For 16 crystals of space group Fm-3m, I give the density of states near the Fermi level and net spin moment per atom below. These are calculated values, obtained with WC as implemented in FLEUR MaX-R8.1. Before these calculations, all structures were relaxed with PBEsol. I took the mean atomic mass from the formula, not from the calculations.

\begin{tabular}{lrrr}
\hline
crystal & DOS within 0.2 eV of the Fermi level (states/eV per atom) & net moment per atom (μB) & mean atomic mass (u) \\
\hline
Mn3Ga & 1.35 & 0.747 & 59 \\
MnNi6Pt & 1.22 & 0.906 & 75 \\
FeIr7 & 1.09 & 0.407 & 175 \\
FeAu7 & 0.98 & 0.395 & 179 \\
Fe3Sn & 0.85 & 1.523 & 72 \\
Cr3Si & 0.85 & 0.220 & 46 \\
GaFe3 & 0.83 & 1.462 & 59 \\
CrHg6 & 0.54 & 0.555 & 179 \\
K2OsBr6 & 0.52 & 0.221 & 83 \\
Ag6Mo & 0.51 & 0.571 & 106 \\
Na2OsBr6 & 0.49 & 0.216 & 80 \\
Li7Mo & 0.47 & 0.411 & 18 \\
Ba2CoWO6 & 0.47 & 0.300 & 61 \\
Ba2TaRuO6 & 0.36 & 0.091 & 65 \\
ZrRuPb2O6 & 0.29 & 0.200 & 70 \\
Ba2ZrRuO6 & 0.25 & 0.200 & 56 \\
\hline
\end{tabular}

The density of states near the Fermi level and the net spin moment per atom tend to rise together in this table. I note an exception in Cr3Si and Li7Mo. The density of states near the Fermi level is 0.85 states/eV per atom for Cr3Si and 0.47 states/eV per atom for Li7Mo, and the net spin moment per atom is 0.220 μB and 0.411 μB, so the net spin moment per atom of Cr3Si is smaller. The crystals that contain iron, 4 in number, average 0.947 μB in net spin moment per atom, while the rest average 0.387 μB. Of all entries, Fe3Sn shows the largest net spin moment per atom, 1.523 μB. At the other end is Ba2TaRuO6, with 0.091 μB. These calculations do not show whether every one of these crystals can be made, and some exist only on paper.